This table contains 7 crystals that contain aluminium and their mean nearest-neighbour distance and minimum direct gap, each calculated with PBEsol in CP2K.

| crystal | structure | mean nearest-neighbour distance (Å) | minimum direct gap (eV) |
|---|---|---|---|
| ScAl2InSe6 | R3 | 2.5949 | 1.21 |
| Al5GaAs6 | P3m1 | 2.4765 | 1.11 |
| Al3SbAsP | P3m1 | 2.4706 | 0.49 |
| Al2GaP3 | I-4m2 | 2.3743 | 1.72 |
| RbHf2AlO6 | P4/mmm | 2.0240 | 2.64 |
| Li2AlGaO4 | C2/m | 1.9844 | 4.77 |
| ScAlO3 | I4/mcm | 1.9108 | 2.73 |

Where the minimum direct gap is larger, the mean nearest-neighbour distance is usually smaller. The tendency does not hold for ScAl2InSe6 and Al3SbAsP. The minimum direct gap of ScAl2InSe6 is larger, 1.21 eV against 0.49 eV, but its mean nearest-neighbour distance, 2.5949 Å, is larger than that of Al3SbAsP, 2.4706 Å. The minimum direct gap ranges from 0.49 eV for Al3SbAsP to 4.77 eV for Li2AlGaO4.